Surface energy and mean nearest-neighbour distance for a set of films that contain nickel

The data cover 13 films that contain nickel. For each one the table gives the surface energy and mean nearest-neighbour distance. We calculated them with SevenNet-0, using SevenNet.

```
crystal        crystal structure    film  surface energy (J/m²)  mean nearest-neighbour distance (Å)
NiPtSi2(010)              Pmc2_1   5.9 Å                   1.62                                2.329
Ni4Pd(100)                  C2/m  10.8 Å                   1.58                                2.429
Al3Ni(11-20)                R-3m   5.6 Å                   1.20                                2.475
Fe3Ni4(001)                 C2/m   5.8 Å                   1.52                                2.391
NiCu2(100)                  Immm   6.2 Å                   1.75                                2.424
Ni2SiGe(100)                P2_1   4.6 Å                   0.48                                2.341
NiSi2(111)              fluorite  18.9 Å                   0.77                                2.335
LuNi4As2(001)           P4_2/mnm   9.3 Å                   1.36                                2.428
CoNiSi2(001)                P2_1  13.4 Å                   0.91                                2.307
NiPdB(100)                Pmn2_1   4.6 Å                   1.94                                1.926
ZnGaNi2(110)              P4/mmm   8.1 Å                   1.14                                2.465
Ni2Si(010)                  Pnma   3.7 Å                   1.61                                2.300
AlNi(100)                   C2/m  10.7 Å                   1.88                                2.430
```

Knowing the mean nearest-neighbour distance of a crystal here does not help predict its surface energy. For the 5 crystals that contain silicon, the surface energy averages 1.08 J/m². For the remaining crystals it averages 1.55 J/m². The mean nearest-neighbour distance is almost equal for CoNiSi2(001) and Ni2Si(010), at 2.307 Å and 2.300 Å. The surface energy is not: 0.91 J/m² for CoNiSi2(001), 1.61 J/m² for Ni2Si(010). The highest surface energy belongs to NiPdB(100) (1.94 J/m²). The lowest surface energy belongs to Ni2SiGe(100) (0.48 J/m²).